## Calculated band gaps of crystals that contain oxygen

For 18 crystals that contain oxygen, the band gaps given below were calculated at the vdW-DF-cx level using SIESTA. The geometries were not optimised in these runs but taken from relaxations performed with r2SCAN. The mean atomic mass column follows from the formulas and is not an outcome of the calculations.

```
crystal     structure  band gap (eV)  mean atomic mass (u)
Lu2Si2O7       P2_1/m           5.09                  47.1
La2Si2O7       P2_1/m           4.94                  40.5
CaGeH2O4        I-42d           4.39                  22.3
Sr2ZrSnO6        I4/m           3.97                  48.1
GePbH2O4        I-42d           3.90                  43.2
CaHfO3       P6_3/mmc           3.73                  53.3
SrHfO3       P6_3/mmc           3.66                  62.8
Zr3HfO8          Pmmm           3.29                  48.3
KZr2AlO6         Pmmm           2.19                  34.5
BaLi2Ta2O7     I4/mmm           2.12                  52.1
ScTaPb2O6      P4/mmm           2.02                  73.6
Hf2GeSnO8        Pmmn           2.00                  56.4
CsLaSi2O6      P4/mmm           1.35                  42.4
La3Ti2N3O4      I-4m2           1.03                  51.5
Li5In3O4           P2           0.00                  36.9
HfTiO            P2/m           0.00                  80.8
V2CoO4         spinel           0.00                  32.1
La2NiO4        I4/mmm           0.00                  57.2
```

For these crystals, mean atomic mass and band gap vary largely independently of one another. Separating the table into the 3 crystals that contain silicon and the rest gives mean values of band gap of 3.79 eV and 2.15 eV, respectively.